# Mean nearest-neighbour distance and density of states near the Fermi level of films with (001) faces that contain carbon

PBE calculations in Quantum ESPRESSO supplied the mean nearest-neighbour distance and density of states near the Fermi level of the 14 films with (001) faces that contain carbon in the following table.

```
crystal        crystal structure                     film  mean nearest-neighbour distance (Å)  DOS within 0.2 eV of the Fermi level (states/eV per atom)
VC(001)                rock salt                    8.3 Å                               1.9939                                                       0.61
SiC(001)               rock salt                    4.1 Å                               2.0099                                                       0.53
Mo2C(001)                   Pbcn                    5.2 Å                               2.0435                                                       0.69
Ti2C(001)                  Fd-3m                    6.5 Å                               2.0795                                                       0.78
TaC(001)               rock salt                    9.0 Å                               2.1394                                                       0.32
ZrTiC2(001)                    –   9 Å, Zr at the surface                               2.1526                                                       0.21
Ti2Ta3C5(001)                  –  11 Å, Ti at the surface                               2.1557                                                       0.40
Ta2MoC3(001)                   –  13 Å, Mo at the surface                               2.1648                                                       0.43
NbC(001)               rock salt                   11.2 Å                               2.1852                                                       0.37
Ta3Nb2C5(001)                  –  11 Å, Nb at the surface                               2.1897                                                       0.34
Zr3Nb2C5(001)                  –  12 Å, Nb at the surface                               2.1984                                                       0.18
Hf3Ti2C5(001)                  –  12 Å, Ti at the surface                               2.2017                                                       0.18
Hf2TaC3(001)              I4/mmm                   20.6 Å                               2.2387                                                       0.20
Zr2Hf3C5(001)                  –  12 Å, Zr at the surface                               2.2913                                                       0.15
```

Zr2Hf3C5(001) shows the largest mean nearest-neighbour distance in the table (2.2913 Å), VC(001) the smallest (1.9939 Å). Sorting the table by mean nearest-neighbour distance shows the density of states near the Fermi level decreasing for the most part. Ta2MoC3(001) and TaC(001) do not fit the pattern. With 2.1648 Å, Ta2MoC3(001) has a larger mean nearest-neighbour distance than TaC(001) with 2.1394 Å, yet the density of states near the Fermi level of Ta2MoC3(001) (0.43 states/eV per atom) is higher than that of TaC(001) (0.32 states/eV per atom).